How point defects in crystals that contain germanium compare in distance to the site's neighbours, substitution energy and change in volume per atom

For 6 point defects in crystals that contain germanium, the distance to the site's neighbours, substitution energy and change in volume per atom were calculated with PBEsol in the unnamed code, and the table gathers the results.

```
crystal	crystal structure	defect	mean distance to neighbours (Å)	substitution energy (eV)	change in volume (%)
Si3Ge3SnC	Pmm2	N-doped, cell of 32 atoms	2.144	-1.73	0.749
Si5Ge6Pb	P3m1	As-doped, cell of 36 atoms	2.604	-0.02	0.282
Ge2Sn3	Cm	Sb-doped, cell of 30 atoms	3.128	0.06	0.136
WMoSi2Ge2	Amm2	Mn-doped, cell of 36 atoms	2.615	0.47	-0.873
Ca3GeO	Pm-3m	S-doped, cell of 40 atoms	2.526	3.75	4.354
Zr3SiGe2N8	Imm2	Bi-doped, cell of 28 atoms	2.334	6.76	2.617
```

Sorting the table by distance to the site's neighbours reveals a broad trend: crystals with a larger distance to the site's neighbours mostly have a smaller change in volume per atom. The rule does not hold for every pair. S-doped Ca3GeO has a larger distance to the site's neighbours than N-doped Si3Ge3SnC (2.526 Å against 2.144 Å), yet a larger change in volume per atom (4.354 % against 0.749 %). At the top stands S-doped Ca3GeO, whose change in volume per atom of 4.354 % is the largest in the table. At the other end lies Mn-doped WMoSi2Ge2, at -0.873 %. Each defect is neutral, and any atom added or removed is taken from or given to the pure element.